Results for crystals of space group Immm: volume per atom and formation energy

The table that follows gives calculated values of volume per atom and formation energy for 10 crystals of space group Immm. All calculations were run in VASP 6.6.1 with PBEsol.

| crystal | volume per atom (Å³) | formation energy (eV/atom) |
|---|---|---|
| Pb3Se2S | 27.50 | -0.539 |
| KNa3Br2O | 24.47 | -1.466 |
| TiAsTe | 19.55 | -0.765 |
| CuAg2PdSn2 | 18.16 | -0.121 |
| Ga4W | 16.83 | 0.205 |
| NiPd2Si6 | 14.89 | -0.336 |
| Ba2SrCaO8 | 14.59 | -1.955 |
| CoRu2Si6 | 13.78 | -0.472 |
| W3MoSi8 | 13.36 | -0.487 |
| HfNb2C3 | 11.36 | -0.786 |

Across these crystals, formation energy and volume per atom appear to vary independently of one another. Within this set, Ga4W shows the highest formation energy and Ba2SrCaO8 the lowest.